Maximum gap near the Fermi level and maximum atomic spin moment for a set of point defects in crystals that contain iodine

This table lists the maximum gap near the Fermi level and maximum atomic spin moment of 8 point defects in crystals that contain iodine, which I calculated with r2SCAN in VASP. The geometries were relaxed with PBEsol in a separate step before I ran these calculations.

```
crystal       crystal structure                                     defect  max. gap near the Fermi level (eV)  max. spin moment of an atom (μB)
PbI2                          –          Tl-doped, sheet, cell of 36 atoms                                 2.2                              0.23
SrLi4Se2I2               P4/mmm  I vacancy (8-fold site), cell of 35 atoms                                 1.8                              0.01
CsI                   rock salt               Cs vacancy, cell of 31 atoms                                 4.6                              0.08
FePI                     Pmn2_1                P vacancy, cell of 23 atoms                                 0.2                              2.11
Rb2ICl                   P4/mmm                 Te-doped, cell of 32 atoms                                 2.9                              0.42
CsRbAg4I6                  Amm2                                   16.7% Te                                 1.8                              0.40
Na3Ca2LiI2N2               Fmmm                 Sb-doped, cell of 30 atoms                                 0.4                              0.19
NaI                   rock salt                 Te-doped, cell of 32 atoms                                 3.8                              0.41
```

Of all the crystals here, the Cs vacancy in CsI has the largest maximum gap near the Fermi level (4.6 eV) and the P vacancy in FePI the smallest maximum gap near the Fermi level (0.2 eV). Knowing the maximum gap near the Fermi level of a crystal in this table tells little about its maximum atomic spin moment.